This table holds calculated densities of states near the Fermi level for 10 crystals that contain rhodium. The method was PBE, and the program was VASP 6.6.1. Geometry relaxation was done separately, using PBEsol. Mean atomic mass comes from the formula, not from the calculations.

| crystal | structure | DOS within 0.2 eV of the Fermi level (states/eV per atom) | mean atomic mass (u) |
|---|---|---|---|
| RhRu2 | Cmcm | 0.83 | 102 |
| Rh3Pb2S2 | R-3m | 0.53 | 112 |
| LaRhSi3 | I4mm | 0.35 | 65 |
| RhRu | P3m1 | 1.08 | 102 |
| Rh3Si2 | P-3m1 | 0.24 | 73 |
| AlCuRh | P3m1 | 0.46 | 64 |
| RhGe | Pnma | 0.47 | 88 |
| RhB | NiAs type | 0.13 | 57 |
| RhTe2 | Pnnm | 0.73 | 119 |
| MnRh | CsCl type | 0.80 | 79 |

In most cases, where the density of states near the Fermi level is higher, the mean atomic mass is higher. The trend fails for RhRu against RhTe2. Density of states near the Fermi level: 1.08 states/eV per atom and 0.73 states/eV per atom. Mean atomic mass: 102 u and 119 u. The mean atomic mass of RhRu is lower despite the higher density of states near the Fermi level. Likewise, AlCuRh does not follow the tendency when set against Rh3Si2. Its density of states near the Fermi level is 0.46 states/eV per atom, while Rh3Si2 has 0.24 states/eV per atom. So AlCuRh has the higher density of states near the Fermi level. Its mean atomic mass of 64 u is still lower than the 73 u of Rh3Si2.